The table below lists the mean nearest-neighbour distance, maximum atomic spin moment and surface energy of 13 films with (110) faces, as calculated with PBEsol in VASP 6.6.1.

| crystal | crystal structure | film | mean nearest-neighbour distance (Å) | max. spin moment of an atom (μB) | surface energy (J/m²) |
|---|---|---|---|---|---|
| Ti2ZnAg(110) | P4/mmm | 8.0 Å | 2.7138 | 1.0 | 1.7 |
| MnPtSb(110) | half-Heusler | 6.5 Å | 2.6032 | 3.9 | 1.2 |
| FeRu2Sn(110) | Heusler | 8.7 Å | 2.5649 | 2.9 | 2.1 |
| Mn2ZnAl(110) | P4/mmm | 7.7 Å | 2.5538 | 3.0 | 2.1 |
| FePd(110) | P4/mmm | 3.8 Å | 2.5018 | 3.0 | 2.1 |
| FeCo2Pt(110) | Pmmm | 6.3 Å | 2.4526 | 2.9 | 2.2 |
| MnFe3NiPt(110) | P4mm | 3.6 Å | 2.4193 | 3.6 | 2.7 |
| Fe(110) | bcc | 9.9 Å | 2.4055 | 2.5 | 2.9 |
| VPtSi(110) | half-Heusler | 4.1 Å | 2.3908 | 1.0 | 2.0 |
| Ni(110) | fcc | 9.8 Å | 2.3812 | 0.8 | 2.7 |
| MnCo(110) | CsCl type | 6.0 Å | 2.3783 | 3.2 | 2.8 |
| CrCo2Si(110) | Heusler | 5.9 Å | 2.3425 | 2.5 | 2.4 |
| NdB6(110) | Pm-3m | 5.8 Å | 1.8530 | 3.1 | 2.9 |

A general tendency may be observed here: the larger the mean nearest-neighbour distance, the lower, as a rule, the surface energy. One exception is Fe(110). Its mean nearest-neighbour distance of 2.4055 Å exceeds the 2.3425 Å of CrCo2Si(110), while its surface energy, at 2.9 J/m², is higher than that of CrCo2Si(110), at 2.4 J/m². For VPtSi(110) and MnCo(110), the mean nearest-neighbour distances are nearly equal (2.3908 Å, 2.3783 Å), whereas the surface energies, 2.0 J/m² and 2.8 J/m², differ markedly.